### Table of density, mean nearest-neighbour distance and formation energy for crystals that contain silicon

The table lists the density, mean nearest-neighbour distance and formation energy of 9 crystals that contain silicon, calculated with PBE in GPAW. Mean atomic mass: computed from the formula, independent of the calculations.

```
crystal	structure	density (g/cm³)	mean nearest-neighbour distance (Å)	formation energy (eV/atom)	mean atomic mass (u)
SiSn3Se8	Immm	5.162	2.58	-0.11	85
Li18Si3Ge5	P3m1	2.351	2.57	-0.31	22
TaVSi2Ge2	C2	8.058	2.57	-0.25	72
TiVSi4	F222	4.325	2.51	-0.50	35
ZrSiGe2	P-4m2	4.299	2.50	0.33	66
ZrNiRuSi2	I-4m2	6.930	2.46	-0.78	61
SiGe4	C2/m	4.568	2.45	0.02	64
Ca4Si6BC	R3	2.654	2.32	-0.19	29
SiGeSn2O8	P1	3.430	1.80	-1.70	39
```

Extremes of density: maximum 8.058 g/cm³ (TaVSi2Ge2), minimum 2.351 g/cm³ (Li18Si3Ge5). Crystals with a higher mean atomic mass tend to have a higher density. Counter to this, ZrSiGe2 combines a higher mean atomic mass than ZrNiRuSi2 (66 u against 61 u) with a lower density (4.299 g/cm³ against 6.930 g/cm³). Volume per atom: 25.5 Å³ for ZrSiGe2, 14.7 Å³ for ZrNiRuSi2. The larger space taken by each atom accounts for the lower density of ZrSiGe2, despite its heavier atoms.